Computed ionisation energy and electron affinity of selected films with (110) faces that contain sulfur

The following entries cover 10 films with (110) faces that contain sulfur. Their ionisation energy and electron affinity are calculated values, obtained with PBE in GPAW. The crystal structures had previously been relaxed with PBEsol.

| crystal | crystal structure | film | ionisation energy (eV) | electron affinity (eV) |
|---|---|---|---|---|
| CaSO4(110) | F-43m | 9.0 Å | 6.62 | 2.579 |
| PbSnS2(110) | P4/mmm | 8.7 Å | 3.59 | 3.393 |
| Si3SO5(110) | – | 11 Å, S at the surface | 6.76 | 3.426 |
| KBiS2(110) | P4/mmm | 17.8 Å | 4.32 | 4.165 |
| SrSnS2(110) | – | 8 Å, Sn at the surface | 5.18 | 4.182 |
| CdS(110) | zinc blende | 10.3 Å | 5.94 | 4.333 |
| MgCdS2(110) | P4/mmm | 8.0 Å | 4.69 | 4.576 |
| Hg5Te3S2(110) | – | 12 Å, S at the surface | 5.18 | 5.054 |
| TiS2(110) | I-42d | 9.5 Å | 6.46 | 5.233 |
| TiSnS4(110) | Imma | 12.5 Å | 5.96 | 5.494 |

Across the table, the ionisation energy does not follow the electron affinity in any evident way. No crystal in the table exceeds the electron affinity of TiSnS4(110), which is 5.494 eV, and none falls below that of CaSO4(110), which is 2.579 eV.